# Minimum optical phonon frequency, elastic constant C13 and density for crystals of space group I4/mmm

We calculated the minimum optical phonon frequency, elastic constant C13 and density of 11 crystals of space group I4/mmm with PET-OMat-S, using UPET. The values are collected below.

| crystal | min. optical phonon at Γ (cm⁻¹) | C13 (GPa) | density (g/cm³) |
|---|---|---|---|
| Ta8Pt | 87 | 170.5 | 16.956 |
| Ti2NbN3 | -120 | 139.8 | 6.288 |
| NiAgRu2 | 102 | 170.6 | 10.992 |
| CrCd2O4 | -76 | 110.7 | 6.686 |
| Al3W2 | 100 | 121.9 | 9.561 |
| AgPdSn | 56 | 73.0 | 9.562 |
| Li2YB2C | 110 | 12.0 | 2.938 |
| Nb2Cr2C3 | 110 | 93.0 | 6.911 |
| Mn2Al | 314 | 147.3 | 6.588 |
| NbW8 | 120 | 182.8 | 17.621 |
| BaZn2B2 | 93 | 34.2 | 5.531 |

- Of all entries, NbW8 reaches the highest density with 17.621 g/cm³, while Li2YB2C stays at 2.938 g/cm³, the lowest value listed.
- Crystals with a higher elastic constant C13 mostly have a higher density as well.
- Ti2NbN3 goes against this tendency. Its elastic constant C13 is higher than that of AgPdSn (139.8 GPa against 73.0 GPa), yet its density is lower (6.288 g/cm³ against 9.562 g/cm³).
- Similar elastic constants C13 do not imply similar densities: Ta8Pt and NiAgRu2 have elastic constants C13 of 170.5 GPa and 170.6 GPa but densities of 16.956 g/cm³ and 10.992 g/cm³.

Negative values here are imaginary frequencies rather than real ones, and they indicate that the structure is unstable in this form.